For 8 crystals of three elements, the minimum optical phonon frequency, transverse speed of sound and Young's modulus come from calculations with EAM in LAMMPS. The table collects them.

| crystal | structure | min. optical phonon at Γ (cm⁻¹) | transverse speed of sound (km/s) | Young's modulus (GPa) |
|---|---|---|---|---|
| Fe2NiCu2 | Immm | 72.43 | 2.2 | 115 |
| Fe2Co2Ni | R3m | 67.13 | 2.4 | 129 |
| FeNi2Pt3 | P2/m | 51.11 | 1.8 | 151 |
| Fe4CoNi5 | P4/mmm | 64.14 | 2.6 | 154 |
| Co2NiPd | Cmmm | 94.63 | 2.5 | 158 |
| NiCu2Pt | I4/mmm | 148.06 | 2.1 | 160 |
| CoNi2Cu4 | Imm2 | 72.53 | 2.7 | 171 |
| CoNi2Cu | Pmm2 | 132.14 | 2.9 | 197 |

CoNi2Cu has the highest Young's modulus in the table, 197 GPa. Fe2NiCu2 has the lowest, 115 GPa. As a tendency, the Young's modulus is higher in crystals whose minimum optical phonon frequency is higher.

Fe2NiCu2 and FeNi2Pt3 break the tendency. With 72.43 cm⁻¹, Fe2NiCu2 has a higher minimum optical phonon frequency than FeNi2Pt3, which has 51.11 cm⁻¹. Yet the Young's modulus of Fe2NiCu2, 115 GPa, is lower than that of FeNi2Pt3, 151 GPa. The 4 crystals that contain iron have a mean Young's modulus of 137 GPa. The others have a mean of 172 GPa. Compare Fe2NiCu2 (minimum optical phonon frequency 72.43 cm⁻¹, Young's modulus 115 GPa) with CoNi2Cu4 (minimum optical phonon frequency 72.53 cm⁻¹, Young's modulus 171 GPa). The minimum optical phonon frequencies nearly match, the Young's moduli do not.